The table below lists the density of states near the Fermi level and Fermi velocity of 10 crystals of two elements, calculated with mBEEF in VASP. Keep in mind that the mean atomic mass is taken from the formula and is not an output of the calculations.

```
crystal    structure  DOS within 0.2 eV of the Fermi level (states/eV per atom)  mean Fermi velocity (×10⁵ m/s)  mean atomic mass (u)
InCu3     Cu3Au type                                                      0.277                            11.8                    76
CuAg            Pmmn                                                      0.283                            10.3                    86
PdGe       NiAs type                                                      0.421                             8.0                    90
TaC      zinc blende                                                      0.328                             7.5                    96
TiMo3           Immm                                                      0.619                             5.2                    84
VCr        CsCl type                                                      0.860                             5.1                    51
VS         NiAs type                                                      0.755                             3.6                    42
VRu        CsCl type                                                      1.551                             3.3                    76
VPt             Pmma                                                      0.956                             3.3                   123
Mn3Ge     Cu3Au type                                                      0.859                             1.6                    59
```

The Fermi velocity ranges from 1.6 ×10⁵ m/s for Mn3Ge to 11.8 ×10⁵ m/s for InCu3. Where the Fermi velocity is higher, the density of states near the Fermi level is usually lower.

The rule does not hold for every pair. Although VRu has the higher Fermi velocity (3.3 ×10⁵ m/s, compared with 1.6 ×10⁵ m/s for Mn3Ge), its density of states near the Fermi level of 1.551 states/eV per atom is higher than the 0.859 states/eV per atom of Mn3Ge. Among the crystals that contain vanadium, 4 in number, the mean Fermi velocity is 3.8 ×10⁵ m/s, against 7.4 ×10⁵ m/s among the others.